# Crystals that contain zinc, calculated maximum zone-centre phonon frequency without LO shift, isotopically pure lattice thermal conductivity at 300 K and Poisson's ratio

Below are maximum zone-centre phonon frequency without LO shift, isotopically pure lattice thermal conductivity at 300 K and Poisson's ratio of 6 crystals that contain zinc. All values were calculated in the unnamed code with PBEsol.

```
crystal             max. phonon at Γ, no LO shift (cm⁻¹)  lattice thermal conductivity at 300 K, single isotopes (W/(m K))  Poisson's ratio
ZnGaAgSe3 (Cm)                                    262.18                                                                 3             0.34
Zn3CdO4 (Pmm2)                                    525.94                                                                16             0.39
Mg2Zn3SeS4 (I-4m2)                                394.82                                                                12             0.34
Zn3TeS2 (P3m1)                                    328.47                                                                11             0.30
Zn2SiGeSb4 (I-4)                                  328.74                                                                15             0.26
ZnCd4Te3Se2 (R3m)                                 215.00                                                                 4             0.35
```

No clear link between maximum zone-centre phonon frequency without LO shift and Poisson's ratio appears in these data. The highest Poisson's ratio belongs to Zn3CdO4, at 0.39. The lowest Poisson's ratio belongs to Zn2SiGeSb4, at 0.26.